For 19 point defects in crystals that contain copper, the density of states near the Fermi level, maximum shift of a host atom, defect formation energy and outward shift of the neighbours were calculated with r2SCAN. The calculations were performed with the unnamed code, and the results are collected in the table.

| crystal | crystal structure | defect | DOS within 0.4 eV of the Fermi level (states/eV per atom) | max. shift of a host atom (Å) | defect formation energy (eV) | mean outward shift of neighbours (Å) |
|---|---|---|---|---|---|---|
| TiCuW | P3m1 | Ti-on-W antisite, cell of 27 atoms | 1.038 | 0.1 | -0.4 | 0.01 |
| NbCuPd6 | P4/mmm | Cu-on-Nb antisite, cell of 32 atoms | 0.838 | 0.0 | 2.1 | 0.00 |
| ThCu2 | P6/mmm | Th vacancy, cell of 35 atoms | 0.671 | 0.1 | 3.0 | -0.04 |
| ScInCu | P6_3/mmc | Cu vacancy, cell of 35 atoms | 0.651 | 0.2 | 1.0 | -0.10 |
| BaCuRuAs2 | I-4m2 | Ru-on-Cu antisite, cell of 25 atoms | 0.644 | 0.0 | -1.0 | -0.02 |
| ThCu2H2 | P6/mmm | Cu vacancy, cell of 29 atoms | 0.416 | 0.3 | 0.6 | 0.29 |
| Cu3SbTe4 | I-42m | Cu vacancy (site 1 of 2), cell of 39 atoms | 0.363 | 0.1 | 0.4 | -0.04 |
| Al8CoCuRu2 | P4/mmm | Ru vacancy (next to 8 Al and 2 Co), cell of 23 atoms | 0.362 | 0.1 | 2.9 | -0.06 |
| Cu3Au4PdSn4 | C2/m | Pd-on-Cu antisite (site 1 of 3), cell of 36 atoms | 0.333 | 0.2 | -0.8 | 0.03 |
| SrCaCu2P2 | P-3m1 | Ca-on-Cu antisite, cell of 24 atoms | 0.302 | 0.3 | 1.7 | 0.12 |
| AlCu6Sn | Pmm2 | Cu vacancy (site 2 of 4), cell of 31 atoms | 0.294 | 0.1 | 0.7 | -0.02 |
| LaCu7O12 | Im-3 | La-on-Cu antisite (6-fold site), cell of 40 atoms | 0.294 | 0.3 | -4.3 | 0.27 |
| Al6CoNiCu2 | P3m1 | Al vacancy (next to 3 Cu and 3 Ni), cell of 29 atoms | 0.282 | 0.1 | 2.4 | -0.06 |
| AlCu3Ag3Sn | Pm | Al-on-Cu antisite (site 3 of 3), cell of 32 atoms | 0.253 | 0.2 | -0.1 | 0.02 |
| Cu3Ag3Sn2 | Pm | Sn-on-Ag antisite (site 1 of 3), cell of 32 atoms | 0.238 | 0.1 | 1.0 | 0.06 |
| In3Cu8Sn | R3m | Cu vacancy (site 1 of 4), cell of 35 atoms | 0.233 | 0.1 | 0.8 | -0.04 |
| Cu2Ag10Sn3Sb | Pm | Sb-on-Sn antisite (site 3 of 3), cell of 32 atoms | 0.229 | 0.0 | 0.1 | 0.02 |
| AlCuAg | Imm2 | Al-on-Cu antisite, cell of 27 atoms | 0.215 | 0.2 | 0.5 | 0.02 |
| GaCuS2 | Pmn2_1 | Cu vacancy, cell of 31 atoms | 0.120 | 0.1 | 0.5 | -0.05 |

Of the crystals listed, the Ti-on-W antisite in TiCuW has the highest density of states near the Fermi level (1.038 states/eV per atom) and the Cu vacancy in GaCuS2 the lowest density of states near the Fermi level (0.120 states/eV per atom). No clear relation between the density of states near the Fermi level and the defect formation energy is apparent in this table.